For 6 crystals with the cubic perovskite structure that contain chlorine, the Young's modulus, elastic constant C12, transverse speed of sound and band gap were calculated with PBEsol using GPAW 26.7.0. The results are tabulated below.

| crystal | Young's modulus (GPa) | C12 (GPa) | transverse speed of sound (km/s) | band gap (eV) |
|---|---|---|---|---|
| CsGeCl3 | 43.5 | 13.4 | 2.16 | 0.5 |
| CsGaCl3 | 43.8 | 24.7 | 2.08 | 0.0 |
| CsCdCl3 | 43.1 | 21.8 | 1.99 | 1.7 |
| KPbCl3 | 23.6 | 7.4 | 1.62 | 1.8 |
| CsHgCl3 | 32.8 | 23.6 | 1.57 | 0.0 |
| CsPbCl3 | 26.9 | 8.2 | 1.55 | 1.7 |

In general, the band gap was smaller where the elastic constant C12 was higher. Against this, CsCdCl3 had a higher elastic constant C12 than CsGeCl3 (21.8 GPa and 13.4 GPa), while its band gap was larger (1.7 eV and 0.5 eV).